### Point defects in crystals that contain selenium and their change in volume per atom and distance to the site's neighbours

I calculated the change in volume per atom and distance to the site's neighbours of 12 point defects in crystals that contain selenium with PBE+D3(BJ), running VASP 6.6.1, and set out the values in the table below.

| crystal | crystal structure | defect | change in volume (%) | mean distance to neighbours (Å) |
|---|---|---|---|---|
| TaInSe2S2 | Pm | Ti-doped, cell of 24 atoms | -5.39 | 2.49 |
| Se | P3_221 | 11.1% P | -4.79 | 2.30 |
| Hf3SeS5 | P3m1 | Nb-doped, cell of 36 atoms | -1.32 | 2.50 |
| GaInSeS | P-6m2 | Hg-doped, cell of 32 atoms | -1.28 | 2.71 |
| TaSe2 | CdI2 type | 5.56% P, −3% biaxial strain in the (0001) plane | -0.63 | 2.46 |
| Mo2TeSe3 | P3m1 | 16.7% Cl | -0.55 | 2.57 |
| TaWSe3S | Pm | 8.33% As | -0.53 | 2.63 |
| TiSnSe4 | P3m1 | Ga-doped, cell of 24 atoms | -0.48 | 2.62 |
| W3MoSeS7 | P3m1 | Br-doped, cell of 48 atoms | 0.09 | 2.64 |
| TiSn2Se2S4 | Cm | 16.7% Cl | 0.54 | 2.70 |
| WMoSe3S | P3m1 | Sb-doped, cell of 36 atoms | 2.60 | 2.67 |
| Sn2SeS3 | P3m1 | 16.7% Bi | 2.63 | 3.11 |

The distance to the site's neighbours ranges from 2.30 Å for Se with 11.1% P to 3.11 Å for Sn2SeS3 with 16.7% Bi. There is a tendency, though not a strict one, for the change in volume per atom to increase with the distance to the site's neighbours. Consider Hg-doped GaInSeS and Ga-doped TiSnSe4. The distance to the site's neighbours is 2.71 Å for Hg-doped GaInSeS and 2.62 Å for Ga-doped TiSnSe4, so Hg-doped GaInSeS has the larger distance to the site's neighbours. Its change in volume per atom, however, is smaller: -1.28 %, as against -0.48 %.